We calculated the surface energy and work function of 12 films with (110) faces with LDA in Quantum ESPRESSO. The results are collected in the table below.

| crystal | crystal structure | film | surface energy (J/m²) | work function (eV) |
|---|---|---|---|---|
| WMoSi4(110) | P4/mmm | 6.8 Å | 2.6 | 4.5 |
| Fe2CoNiB2(110) | Fmm2 | 7.0 Å | 3.1 | 4.9 |
| AuSn4(110) | Ccce | 11.4 Å | 0.6 | 4.4 |
| TaC(110) | zinc blende | 10.1 Å | 2.6 | 4.3 |
| MnRh(110) | CsCl type | 4.2 Å | 2.4 | 5.0 |
| CuAsN2(110) | I-42d | 9.6 Å | 1.1 | 5.5 |
| AlNi(110) | CsCl type | 10.0 Å | 1.9 | 5.0 |
| MnIr(110) | P4/mmm | 9.2 Å | 3.8 | 5.3 |
| CoOsSb4(110) | P2/m | 8.5 Å | 1.2 | 4.8 |
| Fe(110) | bcc | 13.6 Å | 3.2 | 5.2 |
| TaNbC2(110) | P4/mmm | 8.9 Å | 1.9 | 3.8 |
| HfC(110) | rock salt | 14.5 Å | 4.1 | 3.9 |

The surface energy is highest for HfC(110), at 4.1 J/m², and lowest for AuSn4(110), at 0.6 J/m². For these crystals, the surface energy and the work function are not related in any obvious way.